MACE was used with MACE-MPA-0 to calculate the maximum zone-centre phonon frequency without LO shift, minimum optical phonon frequency, formation energy and volume per atom of the 16 crystals that contain yttrium tabulated below.

| crystal | structure | max. phonon at Γ, no LO shift (cm⁻¹) | min. optical phonon at Γ (cm⁻¹) | formation energy (eV/atom) | volume per atom (Å³) |
|---|---|---|---|---|---|
| YGaIn2Sb4 | Pmm2 | 160 | 14 | -0.1896 | 27.5 |
| YMnBi2 | I4/mmm | 173 | 25 | -0.2814 | 25.9 |
| Y2MnSe4 | spinel | 228 | 45 | -1.4892 | 28.3 |
| YSc4InN6 | P4mm | 601 | 98 | -1.5071 | 12.4 |
| YSc3Al2N6 | C2/m | 607 | -224 | -1.5199 | 11.2 |
| YScP2 | P4/mmm | 325 | 114 | -1.5205 | 21.0 |
| YSc2N3 | P-3m1 | 626 | 151 | -1.8416 | 12.6 |
| YSc5N6 | C2/m | 645 | 164 | -1.8914 | 12.1 |
| Cs2Y2S3O | Pm | 367 | 37 | -2.0156 | 27.3 |
| Y2ZrPbO6 | R32 | 623 | -260 | -2.8872 | 15.3 |
| Y8Te3SO8 | P4/mmm | 532 | -48 | -3.0642 | 18.7 |
| KYZr2O6 | P4/mmm | 802 | -169 | -3.1690 | 14.2 |
| LaYTi2O6 | P-3m1 | 607 | 60 | -3.2786 | 13.6 |
| LuYAl2O6 | Fm-3m | 882 | -301 | -3.3198 | 10.0 |
| La2YAl3O9 | Cmmm | 733 | -79 | -3.4178 | 10.8 |
| LuYAl2O6 | P-3m1 | 824 | 96 | -3.4282 | 11.7 |

Crystals with a higher maximum zone-centre phonon frequency without LO shift generally have a smaller volume per atom, although the pattern is not without exceptions. KYZr2O6 and YSc3Al2N6 go against this tendency. The maximum zone-centre phonon frequency without LO shift of KYZr2O6 is higher (802 cm⁻¹ compared with 607 cm⁻¹), but its volume per atom, at 14.2 Å³, is larger than the 11.2 Å³ of YSc3Al2N6. The highest maximum zone-centre phonon frequency without LO shift in the table belongs to LuYAl2O6 (Fm-3m) (882 cm⁻¹), and the lowest to YGaIn2Sb4 (160 cm⁻¹).

Please read any negative phonon frequency in the table as an imaginary one. It shows that the structure is not stable in this form. These calculations do not show whether all of these crystals can be made, and some of them exist only on paper.